Computed ionisation energy, minimum direct gap and electron affinity: films with (110) faces

For this exercise we took 15 films with (110) faces and calculated their ionisation energy, minimum direct gap and electron affinity with LAK, using VASP. The results are in the table. The structures used here came from an earlier relaxation with r2SCAN.

```
crystal       crystal structure    film  ionisation energy (eV)  minimum direct gap (eV)  electron affinity (eV)
SrSe(110)             rock salt  11.0 Å                    4.27                      2.1                   2.148
NbN(110)                 I4_1md   5.1 Å                    3.05                      0.3                   2.755
ZnTe(110)           zinc blende  12.8 Å                    5.37                      2.3                   3.097
ZnS(110)            zinc blende   7.7 Å                    6.46                      3.3                   3.184
ScNiSb(110)        half-Heusler  12.8 Å                    3.90                      0.2                   3.685
Nb2O5(110)                 C2/m   7.3 Å                    7.10                      3.6                   3.884
TiCoBi(110)        half-Heusler   6.3 Å                    4.20                      0.2                   4.002
TiO2(110)              I4_1/amd   6.7 Å                    6.88                      2.7                   4.170
InAs(110)           zinc blende  17.2 Å                    5.17                      1.0                   4.178
InSb(110)           zinc blende   6.9 Å                    4.75                      1.0                   4.274
TaAlO4(110)              I4_1md   6.9 Å                    8.36                      4.1                   4.308
BeSiAs2(110)              I-42d  11.3 Å                    5.50                      1.5                   4.632
ZnO(110)              rock salt   9.1 Å                    5.36                      0.5                   4.823
GaP(110)            zinc blende   5.8 Å                    5.77                      1.3                   4.836
SnSeS(110)                 Imma   8.0 Å                    6.09                      1.2                   4.889
```

As a rule, a higher ionisation energy went along with a larger minimum direct gap in this table. The rule was a tendency, and it had exceptions. The trend breaks for ZnO(110) and SrSe(110). Although the ionisation energy of ZnO(110) is higher (5.36 eV, compared with 4.27 eV for SrSe(110)), the minimum direct gap of ZnO(110) is smaller (0.5 eV, compared with 2.1 eV). A second case that broke the pattern involved SnSeS(110) and ZnTe(110). For SnSeS(110) we obtained an ionisation energy of 6.09 eV and a minimum direct gap of 1.2 eV, and for ZnTe(110) an ionisation energy of 5.37 eV and a minimum direct gap of 2.3 eV. So SnSeS(110) had the higher ionisation energy, but its minimum direct gap was smaller.